### Films that contain aluminium: ionisation energy, electron affinity and minimum direct gap

The table lists 17 films that contain aluminium with their ionisation energy, electron affinity and minimum direct gap. We calculate all values with HSE06 in VASP.

```
crystal,crystal structure,film,ionisation energy (eV),electron affinity (eV),minimum direct gap (eV)
CaAl2O4(010),P2_1/m,5.7 Å,6.375,1.20,5.185
SrAlGaS4(101),P4/nbm,9.2 Å,6.713,3.10,3.609
ZnAlNO(100),Pca2_1,13.7 Å,6.185,3.17,3.083
ZnAlSbTe(11-20),R3m,4.3 Å,5.725,3.20,2.667
AlCdAsSe(11-20),R3m,4.1 Å,6.223,3.27,3.087
ZnAl4As4Se(11-20),R3m,4.0 Å,6.138,3.40,2.752
Li3AlGa2O6(010),Cm,9.2 Å,7.053,3.49,3.566
NbAlO4(010),P2_12_12,7.4 Å,7.499,3.58,3.917
Al2AsP(100),Pmn2_1,9.8 Å,6.097,3.65,2.581
InAlN2(100),Pna2_1,8.6 Å,5.908,3.76,2.278
Al2BAs3(010),Imm2,17.1 Å,5.047,3.84,1.512
GaAlSb2(110),I-42d,17.4 Å,5.015,3.84,1.512
Al2Ga3SbP4(11-20),R3m,7.9 Å,5.502,3.95,1.879
Mg2AlAgS4(100),I-42m,14.2 Å,6.941,4.43,2.655
AlSiP3(001),Pnma,9.1 Å,5.590,4.76,1.165
AlGa2As2P(010),Imm2,5.9 Å,5.874,4.82,1.319
AlAgHg2S4(100),I-42m,14.4 Å,6.989,4.95,2.140
```

At the top of the minimum direct gap scale stands CaAl2O4(010), with 5.185 eV. At the bottom stands AlSiP3(001), with 1.165 eV. As a rule, a larger electron affinity comes with a smaller minimum direct gap. The rule is a tendency, not a law.

ZnAlNO(100) has an electron affinity of 3.17 eV and a minimum direct gap of 3.083 eV. NbAlO4(010) has a larger electron affinity, 3.58 eV. Its minimum direct gap, 3.917 eV, is nonetheless larger. This pair goes against the trend. The mean minimum direct gap is 3.938 eV for the 4 crystals that contain oxygen and 2.243 eV for all others.